Log entry: density of states near the Fermi level and work function of films with (10-10) faces

The numbers in this table are calculated, not measured: density of states near the Fermi level and work function for 8 films with (10-10) faces, from PBE runs in CP2K 2026.2. The crystal structures were relaxed beforehand with PBEsol.

```json
[
  {"crystal": "LaInPd2(10-10)", "crystal structure": "P6_3/mmc", "film": "12.0 Å", "DOS within 0.2 eV of the Fermi level (states/eV per atom)": 0.613, "work function (eV)": 3.208},
  {"crystal": "MnSe(10-10)", "crystal structure": "NiAs type", "film": "13.1 Å", "DOS within 0.2 eV of the Fermi level (states/eV per atom)": 0.577, "work function (eV)": 4.788},
  {"crystal": "ZrHf2C3(10-10)", "crystal structure": "P-3m1", "film": "11.3 Å", "DOS within 0.2 eV of the Fermi level (states/eV per atom)": 0.474, "work function (eV)": 3.904},
  {"crystal": "NiBi(10-10)", "crystal structure": "NiAs type", "film": "14.2 Å", "DOS within 0.2 eV of the Fermi level (states/eV per atom)": 0.706, "work function (eV)": 4.160},
  {"crystal": "TaW2N3(10-10)", "crystal structure": "P-62m", "film": "17.3 Å", "DOS within 0.2 eV of the Fermi level (states/eV per atom)": 0.481, "work function (eV)": 4.625},
  {"crystal": "Al9Cu7Ru2(10-10)", "crystal structure": "–", "film": "7 Å, Ru at the surface", "DOS within 0.2 eV of the Fermi level (states/eV per atom)": 0.434, "work function (eV)": 4.276},
  {"crystal": "PtTeSe(10-10)", "crystal structure": "P-3m1", "film": "6.8 Å", "DOS within 0.2 eV of the Fermi level (states/eV per atom)": 0.166, "work function (eV)": 4.872},
  {"crystal": "CaMg2(10-10)", "crystal structure": "P6_3/mmc", "film": "10.8 Å", "DOS within 0.2 eV of the Fermi level (states/eV per atom)": 0.781, "work function (eV)": 3.061}
]
```

Of all crystals in the table, CaMg2(10-10) has the highest density of states near the Fermi level (0.781 states/eV per atom) and PtTeSe(10-10) the lowest density of states near the Fermi level (0.166 states/eV per atom). In most cases the crystal with the larger work function has the lower density of states near the Fermi level. Compare MnSe(10-10) with ZrHf2C3(10-10): work function is 4.788 eV and 3.904 eV, density of states near the Fermi level is 0.577 states/eV per atom and 0.474 states/eV per atom. So MnSe(10-10) has the larger work function but the higher density of states near the Fermi level.